We use VASP to calculate, with r2SCAN, the band gap on the k-point mesh and net spin moment per atom of 8 crystals of space group Cmcm. The table collects the results. The calculations start from crystal structures that PBE+U has already relaxed. Zero stands for any gap under 0.1 eV. Keep in mind that calculations like these do not reveal whether the crystals can all be made. Some of them exist only on paper.

```
crystal    gap on the k-point mesh (eV)  net moment per atom (μB)
Zr2NiO5                            2.24                       0.0
Ba3VF10                            1.38                       0.1
TiFe2O5                            1.38                       0.0
Rb3CoPdO4                          0.98                       0.0
K3CoNiO4                           0.88                       0.2
HfCo2O5                            0.44                       0.0
RbK2Mn2O4                          0.00                       0.8
MgNi4O6                            0.00                       0.5
```

The band gap on the k-point mesh and the net spin moment per atom mostly move in opposite directions in this table. Compare Ba3VF10 and HfCo2O5. The band gap on the k-point mesh of Ba3VF10 is larger, 1.38 eV against 0.44 eV, but its net spin moment per atom is larger: 0.1 μB against 0.0 μB.